For 8 point defects in crystals that contain sulfur, the table gives the maximum atomic spin moment and gap between filled and empty levels. These are calculated values, obtained with PBE in CP2K 2026.2. The atomic positions and cell shapes come from an earlier relaxation with r2SCAN.

| crystal | crystal structure | defect | max. spin moment of an atom (μB) | gap between filled and empty levels (eV) |
|---|---|---|---|---|
| CsLi3S2 | P-3m1 | As-doped, cell of 36 atoms | 0.879 | 0.000 |
| Li3PS4 | I-42m | P-on-S antisite, cell of 32 atoms | 0.807 | 0.206 |
| Cd4SeS3 | Pmm2 | Mn-doped, cell of 32 atoms | 4.676 | 0.757 |
| Ga2NiS4 | – | Ga vacancy, sheet, cell of 27 atoms | 1.057 | 0.000 |
| Tl3SbS3 | R3m | P-doped, cell of 28 atoms | 0.590 | 0.000 |
| Rb2MnS2 | Ibam | H interstitial, cell of 31 atoms | 4.667 | 1.049 |
| MnS | R-3m | Sb-doped, cell of 28 atoms | 4.564 | 0.049 |
| NaAlTeS | Pmm2 | Sb-doped, cell of 32 atoms | 0.622 | 0.000 |

If we compare two crystals, the one with the larger gap between filled and empty levels will in most cases also have the larger maximum atomic spin moment. The P-on-S antisite in Li3PS4 and the Ga vacancy in Ga2NiS4 go against this. Although the P-on-S antisite in Li3PS4 has the larger gap between filled and empty levels of the two (0.206 eV and 0.000 eV), its maximum atomic spin moment of 0.807 μB is smaller than the 1.057 μB of the Ga vacancy in Ga2NiS4.